# Band gap and mean nearest-neighbour distance of sheets that contain tin from calculation

The band gap and mean nearest-neighbour distance in this table belong to 6 sheets that contain tin and result from calculations with PBEsol+D3 in GPAW.

| crystal | form | band gap (eV) | mean nearest-neighbour distance (Å) |
|---|---|---|---|
| SnO2 | 3 layers | 2.3 | 2.09 |
| SnSeS | turned 180°, Se over Se | 0.8 | 2.62 |
| SnS2 | single layer | 1.5 | 2.56 |
| SnTe2 | single layer | 0.0 | 2.93 |
| SnO | single layer | 3.0 | 2.22 |
| SnSe2 | single layer | 0.7 | 2.70 |

Of all entries, SnO shows the largest band gap (3.0 eV) and SnTe2 the smallest (0.0 eV). You can see a tendency for the band gap to be smaller where the mean nearest-neighbour distance is larger. The tendency breaks for SnO and SnO2. With 2.22 Å against 2.09 Å, the mean nearest-neighbour distance of SnO is larger, yet its band gap (3.0 eV) is larger than that of SnO2 (2.3 eV).